Band gaps in crystals that contain iodine

None of the numbers in this table were measured. They are the band gaps of 12 crystals that contain iodine, computed with rSCAN in GPAW 26.7.0. Before these calculations, each structure was relaxed with another method, PBE+D3(BJ). Unlike the other columns, the mean atomic mass requires no calculation of the crystal. The formula alone fixes it.

| crystal | structure | band gap (eV) | mean atomic mass (u) |
|---|---|---|---|
| MgI2 | CdI2 type | 4.076 | 92.7 |
| BiI3 | R-3 | 2.657 | 147.4 |
| Sb2I3Cl3 | P31m | 2.449 | 91.3 |
| BiSbI6 | R3 | 2.389 | 136.5 |
| MgZnI4 | P2/m | 2.373 | 99.5 |
| CuI | P3m1 | 2.023 | 95.2 |
| CuAgI2 | P2_1/m | 1.505 | 106.3 |
| Mg2AsI | R3m | 1.289 | 62.6 |
| Zn2AsI | R3m | 0.765 | 83.1 |
| NbSbAs2I2 | P-6m2 | 0.000 | 103.1 |
| WMoP2I2 | P-6m2 | 0.000 | 99.3 |
| WPI | P-6m2 | 0.000 | 113.9 |

There is no evident pattern connecting the mean atomic mass with the band gap among these crystals. The 3 crystals that contain magnesium have a mean band gap of 2.579 eV, while the rest average 1.310 eV.